Calculated defect formation energy, maximum shift of a host atom and outward shift of the neighbours for point defects in crystals that contain germanium

For 9 point defects in crystals that contain germanium, we calculated the defect formation energy, maximum shift of a host atom and outward shift of the neighbours with PET-MAD-S 1.6+D3(BJ), using UPET 0.3.1. The results are given below.

```json
[
  {"crystal": "GeSn2Se6", "crystal structure": "C2/m", "defect": "Se vacancy (next to 2 Ge and 1 Sn), cell of 26 atoms", "defect formation energy (eV)": 0.809, "max. shift of a host atom (Å)": 0.31, "mean outward shift of neighbours (Å)": 0.3},
  {"crystal": "GeSnSe3S", "crystal structure": "P3m1", "defect": "Se vacancy (site 3 of 3), cell of 23 atoms", "defect formation energy (eV)": 0.917, "max. shift of a host atom (Å)": 0.18, "mean outward shift of neighbours (Å)": 0.2},
  {"crystal": "Ti2Pt2SiGe", "crystal structure": "R3m", "defect": "Si vacancy, cell of 23 atoms", "defect formation energy (eV)": 3.770, "max. shift of a host atom (Å)": 0.06, "mean outward shift of neighbours (Å)": 0.1},
  {"crystal": "Si3Ge3N8", "crystal structure": "R-3m", "defect": "N vacancy (next to 3 Ge and 1 Si), cell of 27 atoms", "defect formation energy (eV)": 3.628, "max. shift of a host atom (Å)": 0.03, "mean outward shift of neighbours (Å)": 0.0},
  {"crystal": "SiGe7", "crystal structure": "Cmm2", "defect": "Si-on-Ge antisite (site 2 of 4), −1% biaxial strain in the (110) plane, cell of 32 atoms", "defect formation energy (eV)": 0.006, "max. shift of a host atom (Å)": 0.05, "mean outward shift of neighbours (Å)": 0.0},
  {"crystal": "Zn2SiGeAs4", "crystal structure": "I-4", "defect": "Si-on-Ge antisite, cell of 40 atoms", "defect formation energy (eV)": -0.208, "max. shift of a host atom (Å)": 0.06, "mean outward shift of neighbours (Å)": -0.1},
  {"crystal": "SiGe5N8", "crystal structure": "Pm", "defect": "Si-on-Ge antisite (site 5 of 5), cell of 28 atoms", "defect formation energy (eV)": -2.482, "max. shift of a host atom (Å)": 0.09, "mean outward shift of neighbours (Å)": -0.1},
  {"crystal": "Ge3N4", "crystal structure": "P31c", "defect": "N vacancy (site 2 of 4), cell of 27 atoms", "defect formation energy (eV)": 2.567, "max. shift of a host atom (Å)": 0.15, "mean outward shift of neighbours (Å)": -0.1},
  {"crystal": "Ge5Sn3", "crystal structure": "P3m1", "defect": "Sn vacancy (site 3 of 3), cell of 31 atoms", "defect formation energy (eV)": 2.456, "max. shift of a host atom (Å)": 0.43, "mean outward shift of neighbours (Å)": -0.4}
]
```

The Se vacancy in GeSn2Se6 has the largest outward shift of the neighbours in the table, and the Sn vacancy in Ge5Sn3 has the smallest outward shift of the neighbours. In this table, the defect formation energy and the outward shift of the neighbours vary largely independently of each other.

All defects are treated as neutral, with energies given for atoms exchanged with the pure elements.